### Point defects in crystals that contain calcium: maximum atomic spin moment and change in volume per atom

The table lists the maximum atomic spin moment and change in volume per atom of 11 point defects in crystals that contain calcium, calculated with r2SCAN+rVV10 in the unnamed plane-wave code.

```
crystal   crystal structure                      defect  max. spin moment of an atom (μB)  change in volume (%)
CaCO3                  R-3c   F-doped, cell of 40 atoms                               0.3                   0.3
CaF2               fluorite  Ru-doped, cell of 24 atoms                               3.3                  −0.1
Ca2VO3                 C2/m  Ti-doped, cell of 48 atoms                               2.3                   0.2
Ba2CaWO6               I4/m   K-doped, cell of 30 atoms                               0.1                   0.2
Ca2SnO4                Pbam  As-doped, cell of 28 atoms                               0.5                   6.3
CaTiGeO5               C2/c  Bi-doped, cell of 32 atoms                               0.3                   2.3
Ca2NiN2              I4/mmm  As-doped, cell of 30 atoms                               1.1                   5.4
Ca2SiO4              I4/mmm   H-doped, cell of 35 atoms                               0.1                   1.0
SrCaSb               I4/mmm  Si-doped, cell of 30 atoms                               0.0                  −1.4
CaAl2O4              P2_1/m  Ti-doped, cell of 56 atoms                               0.7                   1.3
CaWO4                I4_1/a  Bi-doped, cell of 48 atoms                               0.2                   0.6
```

No trend links the maximum atomic spin moment to the change in volume per atom among the listed crystals. For Ru-doped CaF2 the maximum atomic spin moment is 3.3 μB, the largest maximum atomic spin moment listed. For Si-doped SrCaSb it is 0.0 μB, the smallest maximum atomic spin moment listed.